Computed maximum shift of a host atom, defect formation energy and outward shift of the neighbours of selected point defects in crystals that contain carbon

This section collects maximum shift of a host atom, defect formation energy and outward shift of the neighbours for 12 point defects in crystals that contain carbon. All values are my own PBEsol results from the unnamed code.

```
crystal      crystal structure                                              defect  max. shift of a host atom (Å)  defect formation energy (eV)  mean outward shift of neighbours (Å)
C                     P6_3/mmc                         C vacancy, cell of 71 atoms                           0.12                           6.5                                 0.118
Nb4WCN4                   P3m1          Nb vacancy (site 2 of 4), cell of 39 atoms                           0.22                           4.1                                 0.087
TaSi2C3                   P3m1          Ta vacancy (site 1 of 2), cell of 47 atoms                           0.17                           3.9                                 0.069
Ti3Ta3Al2C4               P3m1           C vacancy (site 2 of 4), cell of 47 atoms                           0.06                           2.7                                 0.051
Nb2V2CN3                  Imm2  N vacancy (next to 3 Nb and 3 V), cell of 31 atoms                           0.10                           3.5                                 0.029
Ta6AlSiC4                P-6m2          Ta vacancy (site 3 of 3), cell of 47 atoms                           0.09                           4.6                                 0.029
B4C                       R-3m           B vacancy (next to 6 B), cell of 59 atoms                           0.17                           5.3                                 0.029
Ti7TaC4                    R3m          C vacancy (next to 6 Ti), cell of 23 atoms                           0.08                           3.0                                 0.026
ZrHfC2                    R-3m                 Zr-on-Hf antisite, cell of 28 atoms                           0.01                           0.1                                 0.013
Zr5Al2C3                  R-3m                  C-on-Al antisite, cell of 30 atoms                           0.18                           3.3                                −0.039
Si2GeSnC2                I-4m2                 Ge-on-Sn antisite, cell of 30 atoms                           0.15                          −0.5                                −0.152
Si4GeSnC4                  I-4                 Si-on-Sn antisite, cell of 40 atoms                           0.22                          −1.0                                −0.221
```

The C vacancy in C has the highest defect formation energy in the table, at 6.5 eV, and the Si-on-Sn antisite in Si4GeSnC4 the lowest, at −1.0 eV. As a rule, a higher defect formation energy goes with a larger outward shift of the neighbours in this table, with some exceptions. The tendency does not hold for the B vacancy in B4C and the Ta vacancy in TaSi2C3. Although the B vacancy in B4C has the higher defect formation energy, 5.3 eV compared with 3.9 eV, its outward shift of the neighbours of 0.029 Å is smaller than the 0.069 Å of the Ta vacancy in TaSi2C3.

The energies below are for neutral defects, taking the pure elements as the source and sink of the exchanged atoms.